## Sheets that contain sulfur, ionisation energy, electron affinity and minimum direct gap

Calculated values, PBE+D3 in Quantum ESPRESSO: ionisation energy, electron affinity and minimum direct gap for 6 sheets that contain sulfur, one row per crystal. All geometries come from an earlier relaxation with PBE+D3(BJ).

```
crystal                          form  ionisation energy (eV)  electron affinity (eV)  minimum direct gap (eV)
Sb2S3                        2 layers                    5.61                     5.1                    0.497
Bi2Te2S                      2 layers                    5.12                     4.5                    0.654
SnSeS                        3 layers                    6.14                     5.3                    1.006
InS      turned 180°, S over a hollow                    6.08                     4.7                    1.372
GaS                          3 layers                    5.79                     4.0                    1.784
SnS2                     single layer                    6.76                     5.2                    1.835
```

SnSeS has the largest electron affinity in the table (5.3 eV), and GaS has the smallest electron affinity (4.0 eV). As a rough rule, a larger electron affinity comes with a higher ionisation energy in these crystals. Compare Sb2S3 and InS. The electron affinity of Sb2S3 is larger (5.1 eV against 4.7 eV), and still its ionisation energy is lower (5.61 eV against 6.08 eV).